Crystals with the Heusler structure: density of states near the Fermi level, mean nearest-neighbour distance and density

We ran AM05 calculations in Quantum ESPRESSO for 10 crystals with the Heusler structure. The table shows the resulting density of states near the Fermi level, mean nearest-neighbour distance and density. No calculation is needed for the mean atomic mass. The formula gives it.

\begin{tabular}{lrrrr}
\hline
crystal & mean atomic mass (u) & DOS within 0.2 eV of the Fermi level (states/eV per atom) & mean nearest-neighbour distance (Å) & density (g/cm³) \\
\hline
Al2CoAg & 55.19 & 0.57 & 2.595 & 6.81 \\
NbMn2Al & 57.44 & 0.78 & 2.564 & 7.35 \\
Li2InSn & 61.85 & 0.29 & 2.914 & 5.39 \\
NbAlRu2 & 80.51 & 0.08 & 2.649 & 9.34 \\
CaCdPd2 & 91.33 & 0.44 & 2.879 & 8.26 \\
CuRh2Sn & 97.02 & 0.39 & 2.651 & 11.24 \\
CdRh2Sn & 109.23 & 0.60 & 2.748 & 11.35 \\
NbAlW2 & 121.89 & 0.86 & 2.734 & 12.87 \\
CaCdAu2 & 136.61 & 0.38 & 2.981 & 11.13 \\
YInAu2 & 149.42 & 0.40 & 2.983 & 12.14 \\
\hline
\end{tabular}

Crystals with a larger mean nearest-neighbour distance tend to have a higher mean atomic mass as well. Take Li2InSn and CuRh2Sn. The mean nearest-neighbour distance of Li2InSn is larger (2.914 Å vs. 2.651 Å), but its mean atomic mass is lower (61.85 u vs. 97.02 u). This goes against the trend. CaCdPd2 and NbAlW2 are also an exception. CaCdPd2 has the larger mean nearest-neighbour distance (2.879 Å against 2.734 Å). But its mean atomic mass is lower: 91.33 u against 121.89 u. The mean nearest-neighbour distance is largest for YInAu2 (2.983 Å) and smallest for NbMn2Al (2.564 Å).